Listed below are the density of states near the Fermi level and Fermi velocity of 6 crystals of space group I4/mmm, as calculated with RPBE in SIESTA. The geometries come from an earlier relaxation with PBE. The column for mean atomic mass comes straight from the formula of each crystal, not from the calculations.

\begin{tabular}{lrrr}
\hline
crystal & DOS within 0.2 eV of the Fermi level (states/eV per atom) & mean Fermi velocity (×10⁵ m/s) & mean atomic mass (u) \\
\hline
CuPt2 & 1.19 & 3.5 & 151.2 \\
In2Cu & 0.42 & 11.4 & 97.7 \\
In2Ag & 0.44 & 10.8 & 112.5 \\
In2Au & 0.39 & 12.3 & 142.2 \\
Ti2Zn & 0.98 & 2.7 & 53.7 \\
CuIr2 & 1.01 & 3.6 & 149.3 \\
\hline
\end{tabular}

The highest density of states near the Fermi level in the table belongs to CuPt2, at 1.19 states/eV per atom, and the lowest to In2Au, at 0.39 states/eV per atom. Sorting by density of states near the Fermi level brings out a trend: the Fermi velocity is mostly lower where the density of states near the Fermi level is higher, even if not in every case. One exception is CuPt2: its density of states near the Fermi level is higher than that of Ti2Zn (1.19 states/eV per atom against 0.98 states/eV per atom), yet its Fermi velocity is higher, at 3.5 ×10⁵ m/s against 2.7 ×10⁵ m/s. A single element is replaced by the next heavier one from the same group in this series, but the density of states near the Fermi level neither rises nor falls throughout: In2Cu 0.42 states/eV per atom, In2Ag 0.44 states/eV per atom, In2Au 0.39 states/eV per atom. Of the entries, 3 contain indium. Their mean density of states near the Fermi level is 0.42 states/eV per atom, while the remaining crystals average 1.06 states/eV per atom.